## Films with (001) faces: ionisation energy and minimum direct gap

We calculated the ionisation energy and minimum direct gap of 12 films with (001) faces with PBE+D3(BJ). The calculations were run in VASP. The results are in the table. The crystal structures were relaxed with PBE before these calculations.

```
crystal	crystal structure	film	ionisation energy (eV)	minimum direct gap (eV)
KF(001)	rock salt	13.6 Å	5.97	5.2
LiAlO2(001)	P4_12_12	7.9 Å	6.28	3.8
CsGaS2(001)	C2/c	8.3 Å	5.23	2.6
SiO2(001)	rutile	4.0 Å	7.01	2.2
ZnO(001)	rock salt	10.8 Å	5.16	2.0
CsI3(001)	Pnma	15.7 Å	6.07	2.0
LiInO2(001)	I4_1/amd	9.5 Å	5.22	1.6
AlInO3(001)	C2/m	5.9 Å	6.44	1.0
BaAgO2(001)	–	9 Å, Ba at the surface	4.21	0.9
BaMgAg2O4(001)	–	9 Å, Mg at the surface	5.09	0.6
CdSb(001)	Pbca	13.1 Å	4.43	0.5
CdAs(001)	Pbca	12.2 Å	4.48	0.5
```

Crystals with a larger minimum direct gap mostly have a higher ionisation energy as well. This is a trend, not a strict rule. Compare CsGaS2(001) with AlInO3(001). The minimum direct gap is larger for CsGaS2(001) (2.6 eV) than for AlInO3(001) (1.0 eV). But the ionisation energy of CsGaS2(001) (5.23 eV) is lower than that of AlInO3(001) (6.44 eV).